## Computed maximum gap near the Fermi level and maximum atomic spin moment for point defects in crystals that contain magnesium

What follows are the calculated maximum gap near the Fermi level and maximum atomic spin moment of 11 point defects in crystals that contain magnesium. The method was r2SCAN, and the program was VASP 6.6.1. A separate method, PBE, was used to relax the structures first.

```
crystal     crystal structure                                                                  defect  max. gap near the Fermi level (eV)  max. spin moment of an atom (μB)
LiMgH3                    R3c                                            Mg vacancy, cell of 69 atoms                                4.23                              0.14
MgCdPCl            I2_12_12_1                                       Cl interstitial, cell of 33 atoms                                1.38                              0.17
Mg3HgO4                  Cmmm                                            Hg vacancy, cell of 31 atoms                                1.49                              0.18
MgTe                 wurtzite  Mg vacancy, −0.5% biaxial strain in the (0001) plane, cell of 35 atoms                                2.72                              0.23
Mg3Zn4CdO8                 Pm                              Mg vacancy (site 2 of 3), cell of 31 atoms                                1.82                              0.30
MgCdO2                   P3m1                                            Cd vacancy, cell of 35 atoms                                1.20                              0.35
MgCl2                P4_2/mnm        S-doped, −1% biaxial strain in the (001) plane, cell of 24 atoms                                3.44                              0.54
CaMgC4                     Cm                               C vacancy (site 4 of 4), cell of 23 atoms                                0.93                              0.76
MgV2O6                   C2/m                               O vacancy (3-fold site), cell of 26 atoms                                2.30                              1.41
Li2MgMn3O8               R-3m                                            Li vacancy, cell of 27 atoms                                1.71                              2.90
MgMn3F8                  Immm                               F vacancy (site 3 of 3), cell of 23 atoms                                1.40                              4.70
```

The maximum atomic spin moment spans a range from 0.14 μB for the Mg vacancy in LiMgH3 to 4.70 μB for the F vacancy in MgMn3F8. Knowing the maximum gap near the Fermi level of a crystal here says little about its maximum atomic spin moment. The maximum gap near the Fermi level barely separates the Cl interstitial in MgCdPCl (1.38 eV) from the F vacancy in MgMn3F8 (1.40 eV). The maximum atomic spin moment does, at 0.17 μB and 4.70 μB.